Nitrogen-doped crystals, with calculated substitution energy, change in volume per atom and distance to the site's neighbours

Each row holds one of 17 nitrogen-doped crystals. The columns give the substitution energy, change in volume per atom and distance to the site's neighbours, calculated with SevenNet-0 in SevenNet 0.13.0.

| crystal | crystal structure | defect | substitution energy (eV) | change in volume (%) | mean distance to neighbours (Å) |
|---|---|---|---|---|---|
| Al3GaO6 | Cm | N-doped, cell of 40 atoms | 5.182 | 1.1 | 1.994 |
| ZrO2 | Pca2_1 | N-doped, cell of 24 atoms | 5.124 | 0.7 | 2.187 |
| Sc2O3 | R-3c | N-doped, cell of 40 atoms | 5.123 | 0.7 | 2.118 |
| Y2TaNbO8 | C2 | N-doped, cell of 24 atoms | 4.939 | 0.5 | 1.947 |
| La2O3 | P-3m1 | N-doped, +1.5% biaxial strain in the (0001) plane, cell of 30 atoms | 4.889 | 0.7 | 2.752 |
| BaSrTi2O6 | I4mm | N-doped, cell of 30 atoms | 4.756 | 0.4 | 1.812 |
| Mg2Zn3O5 | R3m | N-doped, cell of 30 atoms | 4.556 | 0.4 | 2.010 |
| Ta2O5 | Cmmm | N-doped, cell of 28 atoms | 4.479 | 0.5 | 1.895 |
| Mg3ZnO4 | R-3m | N-doped, cell of 32 atoms | 4.271 | 0.2 | 2.115 |
| ZnO | wurtzite | N-doped, cell of 36 atoms | 4.216 | 0.3 | 1.965 |
| Mg3Zn5O8 | Pm | N-doped, cell of 32 atoms | 4.177 | 0.1 | 1.972 |
| SrCuO2 | P4/mmm | N-doped, cell of 32 atoms | 3.940 | 0.2 | 1.884 |
| Y2BiO2 | I4/mmm | N-doped, −0.75% biaxial strain in the (001) plane, cell of 25 atoms | 3.838 | 1.4 | 2.166 |
| Ca2PtO4 | Pbam | N-doped, cell of 28 atoms | 3.633 | 0.5 | 2.040 |
| SrRuTeO6 | P312 | N-doped, cell of 27 atoms | 3.133 | 0.7 | 1.975 |
| Ag2O | Pn-3m | N-doped, cell of 24 atoms | 2.759 | -0.6 | 2.024 |
| HfTa2Nb2C5 | R3m | N-doped, cell of 30 atoms | -0.984 | -0.2 | 2.300 |

Knowing the distance to the site's neighbours of a crystal here gives no clear hint about its change in volume per atom. Among these crystals, the distance to the site's neighbours is largest for N-doped La2O3 (2.752 Å). It is smallest for N-doped BaSrTi2O6 (1.812 Å).

Each defect is neutral. Its energy is computed for atoms exchanged with the pure elements.